**Crystals of the CdI2 type, calculated volume per atom and lattice parameter c**

This table covers 17 crystals of the CdI2 type. Listed are volume per atom and lattice parameter c, calculated at the r2SCAN level with the unnamed code.

| crystal | volume per atom (Å³) | c (Å) |
|---|---|---|
| Ta2C | 13.803 | 4.943 |
| W2Mo | 15.821 | 2.740 |
| Mo2C | 12.489 | 4.645 |
| CuSn2 | 21.938 | 5.748 |
| Sc2C | 18.036 | 5.661 |
| Ti2O | 12.107 | 4.810 |
| In2Au | 23.526 | 6.251 |
| Ta2W | 17.213 | 2.844 |
| CaSi2 | 21.431 | 4.928 |
| Al2Ru | 14.754 | 6.239 |
| Cu2Pt | 13.011 | 6.300 |
| NiTe2 | 23.288 | 5.411 |
| TaRe2 | 15.688 | 2.764 |
| SrSi2 | 23.515 | 5.158 |
| Sn2O | 19.666 | 6.698 |
| LiCu2 | 11.932 | 6.430 |
| Na2F | 19.314 | 5.934 |

At the top of the volume per atom range is In2Au with 23.526 Å³. At the bottom is LiCu2 with 11.932 Å³. No clear link between volume per atom and lattice parameter c appears in these data. With almost equal volume per atom (12.107 Å³, 11.932 Å³), Ti2O and LiCu2 still differ in lattice parameter c, at 4.810 Å and 6.430 Å.